The following values of defect formation energy, outward shift of the neighbours and maximum shift of a host atom were obtained from SevenNet-0 calculations in SevenNet 0.13.0 for 8 point defects in crystals that contain palladium.

```
crystal      crystal structure                                                            defect  defect formation energy (eV)  mean outward shift of neighbours (Å)  max. shift of a host atom (Å)
Na4AuPd3Pb4               C222                               Pd-on-Na antisite, cell of 24 atoms                         0.617                                -0.081                            0.6
Li2CdPd                Heusler                                      Li vacancy, cell of 31 atoms                         0.688                                -0.214                            0.5
Pd                         fcc                                      Pd vacancy, cell of 26 atoms                         0.950                                -0.019                            0.0
PdPtGe2                 Pmn2_1                                      Pd vacancy, cell of 31 atoms                         1.067                                -0.084                            0.2
Hf2Pd                   I4/mmm                               Pd-on-Hf antisite, cell of 27 atoms                         1.465                                -0.036                            0.2
PdSe2                     Pa-3                               Se-on-Pd antisite, cell of 24 atoms                         1.808                                 0.190                            0.2
AlPd                 CsCl type                               Pd-on-Al antisite, cell of 32 atoms                         2.217                                 0.128                            0.1
CuPdIr2B2                   Cc  Cu-on-B antisite (next to 1 Cu, 4 Ir and 2 Pd), cell of 24 atoms                         2.260                                 0.154                            0.3
```

In most cases, the crystals with a higher defect formation energy are also those with a larger outward shift of the neighbours. One exception concerns the Li vacancy in Li2CdPd and the Pd-on-Na antisite in Na4AuPd3Pb4. The defect formation energy is higher for the Li vacancy in Li2CdPd (0.688 eV) than for the Pd-on-Na antisite in Na4AuPd3Pb4 (0.617 eV), while the outward shift of the neighbours of the Li vacancy in Li2CdPd, at -0.214 Å, is smaller than that of the Pd-on-Na antisite in Na4AuPd3Pb4, at -0.081 Å. The outward shift of the neighbours ranges from -0.214 Å for the Li vacancy in Li2CdPd to 0.190 Å for the Se-on-Pd antisite in PdSe2.